### Calculated electron affinity and band gap of films with (010) faces that contain oxygen

We calculated the electron affinity and band gap of 6 films with (010) faces that contain oxygen with r2SCAN, using the unnamed code, and list them in the following table.

\begin{tabular}{lrrrr}
\hline
crystal & crystal structure & film & electron affinity (eV) & band gap (eV) \\
\hline
Cd2Ag3BiO6(010) & C2/m & 10.1 Å & 4.965 & 0.2 \\
Ga2O3(010) & Pbcn & 5.0 Å & 4.967 & 1.8 \\
MgZnO2(010) & Pmc2\_1 & 5.6 Å & 2.894 & 2.5 \\
NaHO(010) & P2\_1/m & 15.2 Å & 1.098 & 3.1 \\
NbAlO4(010) & Pbcn & 11.3 Å & 3.922 & 3.2 \\
LaTaO4(010) & C2/c & 5.7 Å & 2.461 & 4.6 \\
\hline
\end{tabular}

LaTaO4(010) has the largest band gap (4.6 eV) and Cd2Ag3BiO6(010) the smallest band gap (0.2 eV). The electron affinity is usually smaller where the band gap is larger. Exceptions exist. One is Ga2O3(010), whose band gap of 1.8 eV is larger than the 0.2 eV of Cd2Ag3BiO6(010), while its electron affinity of 4.967 eV is larger than the 4.965 eV of Cd2Ag3BiO6(010).